Below are 17 crystals of space group P2_1/m. Their Young's modulus, bulk modulus, volume per atom and formation energy come from SevenNet-l3i5 calculations carried out in SevenNet 0.13.0.

| crystal | Young's modulus (GPa) | bulk modulus (GPa) | volume per atom (Å³) | formation energy (eV/atom) |
|---|---|---|---|---|
| MnCoB2 | 288 | 265 | 8.04 | −0.4272 |
| NaLi2F3 | 68 | 45 | 10.07 | −2.8663 |
| Ni3Pd | 167 | 183 | 12.12 | 0.0231 |
| Li2TaNbGe2O10 | 117 | 96 | 12.73 | −2.2508 |
| SiGeSnN4 | 149 | 161 | 13.43 | −0.2514 |
| CoPtSi2 | 138 | 177 | 13.49 | −0.6326 |
| Nb2NiPtSi2 | 184 | 203 | 14.56 | −0.7860 |
| NiPtSiGe | 106 | 144 | 14.56 | −0.5130 |
| PdPtSi2 | 95 | 147 | 15.33 | −0.6137 |
| Hf2NiPtSi2 | 160 | 179 | 15.49 | −1.0143 |
| Pt2SiGe | 80 | 142 | 16.28 | −0.5982 |
| HfTiGe2 | 126 | 129 | 17.40 | −0.6311 |
| In2NiPd | 60 | 103 | 17.71 | −0.2951 |
| BaCNClO | 35 | 30 | 20.27 | −1.6204 |
| ZrHfS4 | 92 | 72 | 20.34 | −1.5035 |
| ZrHfSe4 | 68 | 65 | 23.38 | −1.2642 |
| CsLuSeS | 55 | 38 | 30.04 | −1.7580 |

The volume per atom ranges from 8.04 Å³ for MnCoB2 to 30.04 Å³ for CsLuSeS. A higher Young's modulus tends to go with a smaller volume per atom in this table. For Hf2NiPtSi2 and NaLi2F3, the Young's modulus is 160 GPa and 68 GPa, and the volume per atom is 15.49 Å³ and 10.07 Å³. Here the crystal with the higher Young's modulus has the larger volume per atom, against the tendency.